Below are 18 crystals that contain lanthanum with their maximum zone-centre phonon frequency without LO shift and volume per atom, as calculated using the unnamed code with PBEsol. The column for mean atomic mass follows from each formula and is not an output of the calculations.

```
crystal	structure	max. phonon at Γ, no LO shift (cm⁻¹)	volume per atom (Å³)	mean atomic mass (u)
LaBi2	Cmce	130.0	31.8	185.62
LaIr3Si2	P6/mmm	437.2	16.5	128.62
La2CdPd2	P4/mbm	147.2	23.7	120.61
La4BiSbS4	P4/mmm	308.0	29.5	101.46
LaInCu2	Heusler	154.2	19.4	95.21
La2SiGe	Amm2	262.6	25.4	94.63
LaRh3B	Pm-3m	487.1	15.1	91.69
LaAg2SbSe2O2	P4mm	410.9	18.4	83.29
LaInAg2Se2O2	P4mm	436.5	18.4	82.43
La2SeNF	C2/m	512.8	21.4	77.96
LaHfNO2	Imma	794.9	13.7	72.68
BaLa2HfO6	P4/mmm	612.7	16.8	68.96
LaAl2	cubic Laves	326.7	21.8	64.29
SrLaNb2O6	I-42m	686.7	12.9	50.83
KLaRu2O6	Amm2	785.8	12.0	47.61
LaMg2TaO6	P4/mmm	831.6	15.2	46.45
LaYGa2O6	P4/mmm	765.2	11.2	46.33
La2Mg17	R-3m	323.4	24.3	36.37
```

Where volume per atom is larger, maximum zone-centre phonon frequency without LO shift is usually lower. One exception: La4BiSbS4 has the larger volume per atom (29.5 Å³ against 23.7 Å³ for La2CdPd2), yet its maximum zone-centre phonon frequency without LO shift (308.0 cm⁻¹) is higher than that of La2CdPd2 (147.2 cm⁻¹). LaRh3B and LaMg2TaO6 have nearly the same volume per atom (15.1 Å³ and 15.2 Å³) but clearly different maximum zone-centre phonon frequencies without LO shift (487.1 cm⁻¹ and 831.6 cm⁻¹).